The table below lists the work function, surface energy and mean nearest-neighbour distance of 6 films with (11-20) faces, all calculated with r2SCAN+D3(BJ)-ATM in the unnamed code.

```json
[
  {"crystal": "Ti2CN(11-20)", "crystal structure": "R-3m", "film": "7.5 Å", "work function (eV)": 3.57, "surface energy (J/m²)": 3.69, "mean nearest-neighbour distance (Å)": 2.05},
  {"crystal": "ThLuAl6(11-20)", "crystal structure": "P-6m2", "film": "6.3 Å", "work function (eV)": 3.85, "surface energy (J/m²)": 1.60, "mean nearest-neighbour distance (Å)": 2.80},
  {"crystal": "Bi(11-20)", "crystal structure": "R-3m", "film": "13.8 Å", "work function (eV)": 4.12, "surface energy (J/m²)": 0.55, "mean nearest-neighbour distance (Å)": 3.02},
  {"crystal": "Zr2AuIrSn2(11-20)", "crystal structure": "R3m", "film": "9.0 Å", "work function (eV)": 4.20, "surface energy (J/m²)": 1.98, "mean nearest-neighbour distance (Å)": 2.68},
  {"crystal": "VGe2(11-20)", "crystal structure": "P6_222", "film": "4.0 Å", "work function (eV)": 4.56, "surface energy (J/m²)": 1.43, "mean nearest-neighbour distance (Å)": 2.47},
  {"crystal": "BP(11-20)", "crystal structure": "R-3m", "film": "4.8 Å", "work function (eV)": 5.57, "surface energy (J/m²)": 2.35, "mean nearest-neighbour distance (Å)": 1.79}
]
```

For mean nearest-neighbour distance, Bi(11-20) sits at the upper end of the table with 3.02 Å and BP(11-20) at the lower end with 1.79 Å. As a loose trend, the mean nearest-neighbour distance is smaller in those crystals whose surface energy is higher. One pair that breaks the pattern is Ti2CN(11-20) and BP(11-20). Although Ti2CN(11-20) has a higher surface energy (3.69 J/m², compared with 2.35 J/m² for BP(11-20)), its mean nearest-neighbour distance is larger (2.05 Å, compared with 1.79 Å).